The table below lists 13 films with (11-20) faces with their mean nearest-neighbour distance and surface energy, all calculated with SevenNet-l3i5 in SevenNet.

\begin{tabular}{lrrrr}
\hline
crystal & crystal structure & film & mean nearest-neighbour distance (Å) & surface energy (J/m²) \\
\hline
Na3N(11-20) & P6/mmm & 6.6 Å & 2.3853 & 0.298 \\
Mg2Zn2SeS3(11-20) & P3m1 & 3.9 Å & 2.3353 & 0.383 \\
GaSb(11-20) & wurtzite & 10.8 Å & 2.6496 & 0.388 \\
Ga3AsPN(11-20) & P3m1 & 5.6 Å & 2.1515 & 0.427 \\
Ga2AsP(11-20) & P3m1 & 3.9 Å & 2.3351 & 0.473 \\
ZrTe(11-20) & NiAs type & 3.7 Å & 2.9599 & 0.750 \\
Al2AsP(11-20) & R3m & 7.9 Å & 2.3769 & 0.772 \\
CaCuP(11-20) & P6\_3/mmc & 6.1 Å & 2.4787 & 1.043 \\
YGaPt2(11-20) & P6\_3/mmc & 10.8 Å & 2.6807 & 1.066 \\
MgZnCdO3(11-20) & P3m1 & 9.4 Å & 2.0536 & 1.223 \\
Co3Ge2(11-20) & P-6m2 & 3.9 Å & 2.4009 & 1.356 \\
CoNiSi4(11-20) & R-3m & 3.7 Å & 2.2680 & 1.508 \\
PtRu(11-20) & WC type & 5.5 Å & 2.6125 & 1.824 \\
\hline
\end{tabular}

We see no clear link between the surface energy and the mean nearest-neighbour distance for these crystals. On average, the surface energy is 0.589 J/m² for the 4 crystals that contain gallium and 1.017 J/m² for all others. The surface energy is highest for PtRu(11-20) (1.824 J/m²) and lowest for Na3N(11-20) (0.298 J/m²).